I calculated net spin moment per atom and band gap for 10 crystals that contain potassium with HSE06, using the unnamed code. The results are collected in the table below. Before these calculations, I had relaxed the crystal structures with PBEsol. I derived the mean atomic mass from each formula. It is not a calculated result. These calculations do not show whether all of these crystals can be made, and some of them exist only on paper.

```
crystal     structure  mean atomic mass (u)  net moment per atom (μB)  band gap (eV)
K2Na4MnCl8     I4/mmm                    34                       0.3          4.868
K4Na2MnCl8     I4/mmm                    36                       0.3          4.828
K2MnF4         I4/mmm                    30                       0.0          4.759
KZr2FeO6         Amm2                    37                       0.5          2.823
KCrS2            R-3m                    39                       0.8          2.611
KEuHfNbO6       F-43m                    56                       0.7          1.566
KCrBiO3          Imm2                    58                       0.6          0.000
KCrSbO3          Imm2                    43                       0.6          0.000
KEuHfCrO6       F-43m                    52                       0.8          0.000
K4MoPbCl12       R-3m                    49                       0.1          0.000
```

On the whole, a higher mean atomic mass goes with a smaller band gap in this table. This does not hold for KEuHfNbO6 and KCrSbO3. Although KEuHfNbO6 has the higher mean atomic mass (56 u against 43 u), its band gap of 1.566 eV is larger than that of KCrSbO3, 0.000 eV. Averaged over the 3 crystals that contain manganese, the band gap is 4.818 eV, against 1.000 eV for the remaining ones.